We calculate the distance to the site's neighbours and gap between filled and empty levels of 10 tellurium-doped crystals with PBE+D3(BJ), using the unnamed plane-wave code, and collect the values in the table below.

```
crystal      crystal structure                                                                defect  mean distance to neighbours (Å)  gap between filled and empty levels (eV)
AgBiP2Se6                  R-3                                            Te-doped, cell of 40 atoms                           2.4664                                       1.0
WSeS                      C2/m                                            Te-doped, cell of 24 atoms                           2.7109                                       0.8
ScCl3                      R-3  Te-doped, +1.5% biaxial strain in the (0001) plane, cell of 32 atoms                           2.8739                                       0.8
WMoSe2S2                  P3m1                                            Te-doped, cell of 48 atoms                           2.6944                                       0.7
Ga3InSe4                  P3m1                                            Te-doped, cell of 32 atoms                           2.7812                                       0.5
SnSeS                     P2/m                                            Te-doped, cell of 24 atoms                           2.8827                                       0.5
ZrS2                 CdI2 type                                            Te-doped, cell of 27 atoms                           2.8814                                       0.5
ZrHfBr8                     P2                                            Te-doped, cell of 40 atoms                           2.7271                                       0.3
HfSn2SeS5                 P3m1                                            Te-doped, cell of 36 atoms                           2.8527                                       0.1
NaLiNb2Br12                 Pc                                            Te-doped, cell of 32 atoms                           2.6675                                       0.0
```

The distance to the site's neighbours is largest for Te-doped SnSeS, at 2.8827 Å, and smallest for Te-doped AgBiP2Se6, at 2.4664 Å. In this table, the gap between filled and empty levels does not follow the distance to the site's neighbours in any clear way.